### Crystals of four elements: computed Young's modulus, effective electron mass and density

The following table holds the Young's modulus, effective electron mass and density of 9 crystals of four elements. All values come from calculations with PBEsol+U in the unnamed code.

| crystal | Young's modulus (GPa) | electron mass (mₑ) | density (g/cm³) |
|---|---|---|---|
| Sr2HfGeO6 (Fm-3m) | 269.0 | 0.37 | 7.1 |
| BaCaHf2O6 (Fm-3m) | 254.5 | 0.48 | 7.5 |
| BaSrHf2O6 (Cmmm) | 249.5 | 0.48 | 8.0 |
| Ba2ZrSnO6 (P4/mmm) | 241.3 | 0.31 | 6.7 |
| BaCaZr2O6 (Fm-3m) | 236.0 | 0.49 | 5.3 |
| KLaSn2O6 (P4/mmm) | 222.3 | 0.21 | 6.4 |
| KLaZr2O6 (P4/mmm) | 220.9 | 0.57 | 5.5 |
| Ca2CrWO8 (I-4m2) | 77.2 | 2.08 | 4.3 |
| Mg3Zn2CdSe6 (P31m) | 47.5 | 0.13 | 4.3 |

The effective electron mass is largest for Ca2CrWO8, at 2.08 mₑ, and smallest for Mg3Zn2CdSe6, at 0.13 mₑ. Comparing the density with the effective electron mass, we see no consistent pattern. Grouping the 3 crystals that contain calcium gives a mean effective electron mass of 1.02 mₑ. Outside this group the mean is 0.34 mₑ.